## Films with (11-20) faces and their mean nearest-neighbour distance, surface energy, density of states near the Fermi level and work function

This table holds calculated values for 8 films with (11-20) faces. It gives their mean nearest-neighbour distance, surface energy, density of states near the Fermi level and work function. LDA in CP2K 2026.2 was used.

```
crystal	crystal structure	film	mean nearest-neighbour distance (Å)	surface energy (J/m²)	DOS within 0.2 eV of the Fermi level (states/eV per atom)	work function (eV)
AlCu(11-20)	R-3m	5.5 Å	2.445	1.4	0.4	4.199
MoC(11-20)	WC type	8.8 Å	2.107	4.0	0.4	4.684
AlNi(11-20)	R-3m	5.4 Å	2.371	2.0	0.6	4.346
NiGe(11-20)	R-3m	5.6 Å	2.329	1.1	0.6	4.519
ZnCoAsBr(11-20)	R3m	5.3 Å	2.295	0.5	0.8	4.829
CoSi2(11-20)	CdI2 type	4.2 Å	2.229	1.8	1.0	4.797
Zr(11-20)	hcp	11.1 Å	3.003	1.9	1.2	3.472
Y(11-20)	hcp	9.0 Å	3.374	1.2	1.9	3.231
```

The largest value of the work function is 4.829 eV, for ZnCoAsBr(11-20). The smallest is 3.231 eV, for Y(11-20). Crystals with a larger work function mostly have a smaller mean nearest-neighbour distance. One exception is ZnCoAsBr(11-20). It has a larger work function than MoC(11-20) (4.829 eV against 4.684 eV), but a larger mean nearest-neighbour distance (2.295 Å against 2.107 Å).